We calculated the minimum direct gaps of 10 crystals of three elements at the TPSS level with VASP. The values are listed in the table below. Structural relaxation had been carried out with PBE before the present calculations. The mean atomic mass requires no calculation, being determined by the composition of each crystal.

```
crystal          mean atomic mass (u)  minimum direct gap (eV)
TaVO5 (I4mm)                     44.6                      0.2
GeSn2N4 (Pm)                     52.3                      0.4
HfTiS4 (Pc)                      59.1                      0.7
SrSnN2 (P4/nmm)                  58.6                      0.8
Cd4SeS3 (P3m1)                   78.1                      0.9
Li5In3O4 (Pm)                    36.9                      0.9
GaIn3O6 (R3)                     51.0                      1.3
HfTiO4 (Pmn2_1)                  48.4                      3.6
ScTaO4 (P2/c)                    48.3                      4.1
MgHf2O5 (Cmcm)                   57.7                      5.1
```

The data do not reveal any clear connection between the minimum direct gap and the mean atomic mass. Averaged over the 3 crystals that contain hafnium, the minimum direct gap is 3.1 eV. For the other crystals the average is 1.2 eV. Across the table, the minimum direct gap is largest for MgHf2O5 (5.1 eV) and smallest for TaVO5 (0.2 eV).